The minimum direct gap and refractive index were calculated for 8 crystals of four elements. The method is r2SCAN+D4. The program is the unnamed code.

| crystal | structure | minimum direct gap (eV) | long-wavelength refractive index |
|---|---|---|---|
| SrBiIO2 | Cmcm | 3.8 | 2.1 |
| AlGaCu2S4 | I-4 | 1.8 | 2.6 |
| Zn2GaPN4 | I-4 | 3.5 | 2.3 |
| La4TeSO4 | Cmmm | 2.9 | 2.4 |
| SiBPN4 | R3 | 5.2 | 1.9 |
| Al4CN2O | I-42m | 3.0 | 2.1 |
| MgZnCd2S4 | Pm | 2.3 | 2.2 |
| MgGaInO4 | Imma | 3.0 | 1.9 |

The minimum direct gap ranges from 1.8 eV for AlGaCu2S4 to 5.2 eV for SiBPN4. The refractive index and the minimum direct gap tend to move in opposite directions. A higher refractive index mostly goes with a smaller minimum direct gap. Compare SrBiIO2 and MgGaInO4. SrBiIO2 has a higher refractive index, 2.1 against 1.9. Yet its minimum direct gap is larger, 3.8 eV against 3.0 eV. The 3 crystals that contain sulfur have a mean minimum direct gap of 2.3 eV. The others have a mean of 3.7 eV.